# A table of Young's modulus, formation energy and volume per atom for crystals that contain titanium

Below are the Young's modulus, formation energy and volume per atom of 10 crystals that contain titanium. They come from BEEF-vdW calculations in VASP 6.6.1. The mean atomic mass comes from the chemical formula, not from the calculations.

| crystal | structure | Young's modulus (GPa) | formation energy (eV/atom) | mean atomic mass (u) | volume per atom (Å³) |
|---|---|---|---|---|---|
| Ti3CrN4 | Pm-3m | 417.99 | -1.3521 | 31.45 | 9.5 |
| Ti4PdPt3Ge4 | P-43m | 135.42 | -0.7050 | 97.80 | 18.0 |
| TiCr3N4 | Pm-3m | 396.13 | -0.7022 | 32.49 | 9.2 |
| TiZnCu2Se2S2 | Fmm2 | 53.58 | -0.6967 | 57.80 | 21.3 |
| Ti4Pd3PtGe4 | P-43m | 121.57 | -0.5781 | 83.03 | 17.9 |
| Ti3Pd5 | P4/mmm | 115.48 | -0.5630 | 84.46 | 15.9 |
| TiNi3 | Cu3Au type | 235.21 | -0.4547 | 55.99 | 11.9 |
| TiAl | P4/mmm | 175.33 | -0.4167 | 37.42 | 16.2 |
| TiNbAl2 | P4/mmm | 171.07 | -0.3657 | 48.68 | 16.5 |
| Ti3Cu | Pm-3n | 133.15 | -0.0349 | 51.79 | 15.7 |

Crystals with a higher mean atomic mass tend to have a lower Young's modulus. Compare Ti4PdPt3Ge4 with TiZnCu2Se2S2. The mean atomic mass of Ti4PdPt3Ge4 is higher, at 97.80 u against 57.80 u. But its Young's modulus is higher, at 135.42 GPa against 53.58 GPa. Another exception involves TiNi3 and TiNbAl2. TiNi3 has the higher mean atomic mass, with 55.99 u compared with 48.68 u for TiNbAl2. Even so, its Young's modulus of 235.21 GPa is higher than the 171.07 GPa of TiNbAl2. The highest Young's modulus in the table belongs to Ti3CrN4 (417.99 GPa). The lowest Young's modulus belongs to TiZnCu2Se2S2 (53.58 GPa).